**Density, band gap and volume per atom for a set of crystals that contain hydrogen**

This section collects density, band gap and volume per atom for 9 crystals that contain hydrogen. The values are results of PBE+D3(BJ) calculations carried out with CP2K. The mean atomic mass requires no calculation of the crystal. It is obtained from the formula alone.

| crystal | structure | mean atomic mass (u) | density (g/cm³) | band gap (eV) | volume per atom (Å³) |
|---|---|---|---|---|---|
| CsPH2O4 | P2_1 | 28.74 | 3.191 | 5.20 | 14.954 |
| NaAlH4 | I4_1/a | 9.00 | 1.382 | 4.91 | 10.813 |
| MgH2O2 | P-3m1 | 11.66 | 2.385 | 4.42 | 8.121 |
| ZnH2O2 | P-3m1 | 19.88 | 4.013 | 2.50 | 8.226 |
| CsK2TeH | P4/mmm | 67.94 | 3.317 | 2.19 | 34.016 |
| NaMgHI2 | P2/m | 60.42 | 3.918 | 2.01 | 25.606 |
| AuBiH4 | Cmmm | 68.33 | 8.817 | 0.00 | 12.869 |
| CuBiH4O4 | P2/m | 34.06 | 5.511 | 0.00 | 10.261 |
| CaPbH4 | Pmn2_1 | 41.88 | 5.447 | 0.00 | 12.770 |

There is a general tendency for the mean atomic mass to be higher in crystals whose volume per atom is larger. An exception is found in CsPH2O4 and CaPbH4. The volume per atom is 14.954 Å³ for CsPH2O4 and 12.770 Å³ for CaPbH4, so CsPH2O4 has the larger volume per atom, while its mean atomic mass, 28.74 u, is lower than that of CaPbH4, 41.88 u.

The comparison of NaAlH4 with ZnH2O2 also runs against the tendency. Although the volume per atom of NaAlH4 is larger (10.813 Å³ against 8.226 Å³), its mean atomic mass of 9.00 u is lower than the 19.88 u found for ZnH2O2. AuBiH4 and CaPbH4 have nearly the same volume per atom (12.869 Å³ and 12.770 Å³), but their mean atomic mass differs clearly: 68.33 u against 41.88 u.